Crystals of space group P3m1: densities of states near the Fermi level

Calculated values of densities of states near the Fermi level are given for 14 crystals of space group P3m1. The calculations used PBEsol in GPAW. All structures were relaxed with PBE before these calculations. Mean atomic masses are taken from the formulae, not from the calculations.

```
crystal,mean atomic mass (u),DOS within 0.2 eV of the Fermi level (states/eV per atom)
Co2Ni2SiGe,56,0.794
Zr2GeSn,93,0.750
NiCuSn3,96,0.494
TaGe2Pb2C,125,0.468
HfTa3C2N2,97,0.449
Pt2IrMo3Si3,106,0.439
ZrHfSnS6,65,0.386
InB2Sb3,84,0.367
GePbAsN,92,0.335
Ta2Mo2CN3,76,0.312
Si2Ge2PbC,70,0.286
WSnC2,82,0.256
Si3SnPbC3,56,0.217
Ge2Sn3Pb,118,0.195
```

The highest density of states near the Fermi level belongs to Co2Ni2SiGe and the lowest density of states near the Fermi level to Ge2Sn3Pb. The density of states near the Fermi level does not follow the mean atomic mass in any clear way here. Crystals that contain lead (5 in the table) average 0.300 states/eV per atom in density of states near the Fermi level, and the rest 0.472 states/eV per atom.